### Calculated minimum direct gaps for crystals of space group Cmmm

I calculated the minimum direct gaps for 8 crystals of space group Cmmm with HSEsol, using VASP, and put the results in the table below. The atomic positions and cells were relaxed with PBE first, and the calculations here were run on those structures. The values for mean atomic mass follow from the formula alone and weren't calculated.

```
crystal    minimum direct gap (eV)  mean atomic mass (u)
ZrHfO4                        5.21                    56
HfSiO4                        3.39                    45
NaLaZr2O6                     4.44                    44
ScSbO4                        2.99                    38
Sc2AlInN4                     2.01                    36
ScTaAl2O7                     3.61                    36
ZrSiO4                        2.95                    31
TiSiO4                        2.54                    23
```

As a rule, a higher mean atomic mass goes along with a larger minimum direct gap in this table, though it doesn't hold for every pair. A case that breaks the pattern is ScSbO4. Its mean atomic mass is higher than that of ScTaAl2O7 (38 u vs. 36 u), and still its minimum direct gap is smaller, 2.99 eV against 3.61 eV for ScTaAl2O7. Averaged over the 3 crystals that contain zirconium, the minimum direct gap is 4.20 eV, compared with 2.91 eV for the others.

Bear in mind that some of these crystals exist only on paper, and calculations like these don't show which ones can be made.